For 9 crystals of two elements, the density and mean nearest-neighbour distance were calculated in VASP at the PBE level and are listed below. Unlike the other columns, the mean atomic mass is taken from the formula rather than calculated.

| crystal | structure | density (g/cm³) | mean nearest-neighbour distance (Å) | mean atomic mass (u) |
|---|---|---|---|---|
| Al2O3 | I4/mmm | 2.789 | 1.778 | 20.39 |
| MgS2 | P6_3/mmc | 2.344 | 2.271 | 29.48 |
| ZnF2 | fluorite | 5.231 | 2.201 | 34.46 |
| Si3Pb | Fmm2 | 4.586 | 2.445 | 72.86 |
| Hf4C3 | I4/mmm | 12.487 | 2.276 | 107.14 |
| Cu3Bi2 | P-3m1 | 9.170 | 2.585 | 121.72 |
| AuPd | Imm2 | 15.204 | 2.839 | 151.69 |
| CaPb3 | Cu3Au type | 8.970 | 3.512 | 165.42 |
| RbBi2 | cubic Laves | 7.278 | 3.635 | 167.81 |

- Of all entries, RbBi2 has the largest mean nearest-neighbour distance at 3.635 Å, while Al2O3 has the smallest at 1.778 Å.
- As a general tendency, a larger mean nearest-neighbour distance goes with a higher mean atomic mass in this table.
- Against the tendency, MgS2 shows a larger mean nearest-neighbour distance than ZnF2 (2.271 Å vs. 2.201 Å), while its mean atomic mass is lower (29.48 u vs. 34.46 u).
- MgS2 and Hf4C3 have nearly the same mean nearest-neighbour distance (2.271 Å and 2.276 Å) but clearly different mean atomic masses (29.48 u and 107.14 u).